# Table of band gap and ionisation energy for films that contain caesium

The table lists the band gap and ionisation energy of 14 films that contain caesium, calculated with HSE06@PBE in GPAW. The geometries come from an earlier relaxation with PBEsol.

```
crystal          crystal structure                    film  band gap (eV)  ionisation energy (eV)
Cs2PtC2(11-20)               P-3m1                   5.6 Å          1.295                    1.90
CsRbSe(100)                 P4/nmm                   8.6 Å          2.247                    3.85
Cs2HfS3(010)                P2_1/m                   7.7 Å          3.624                    4.99
CsSbO2(001)                   C2/c                   7.1 Å          3.568                    5.15
Cs2TeI6(111)                 Fm-3m                  20.1 Å          1.888                    6.04
CsI(110)                 rock salt                   5.4 Å          4.706                    6.05
Cs2RbI3(110)                I4/mmm                   7.5 Å          4.856                    6.15
Cs2ZrI6(111)                 Fm-3m                  13.3 Å          3.076                    6.16
Cs2NaBr3(11-20)              P-3m1                   4.7 Å          5.158                    6.49
CsCNO(100)                    Pnma                   7.8 Å          5.645                    6.67
CsF(110)                 rock salt                   6.3 Å          5.895                    6.70
CsRbCl2(110)                P4/mmm                  10.1 Å          5.817                    6.77
CsBiBrF5(11-20)                  –  8 Å, Br at the surface          3.118                    8.66
Cs2SnF6(11-20)               P-3m1                   6.3 Å          7.705                    9.53
```

As a tendency, crystals whose band gap is larger also have a higher ionisation energy. The tendency does not hold for Cs2RbI3(110) and CsBiBrF5(11-20): the band gap of Cs2RbI3(110) is larger (4.856 eV against 3.118 eV), but its ionisation energy, 6.15 eV, is lower than that of CsBiBrF5(11-20), 8.66 eV. The mean ionisation energy is 8.30 eV for the 3 crystals that contain fluorine and 5.47 eV for all others.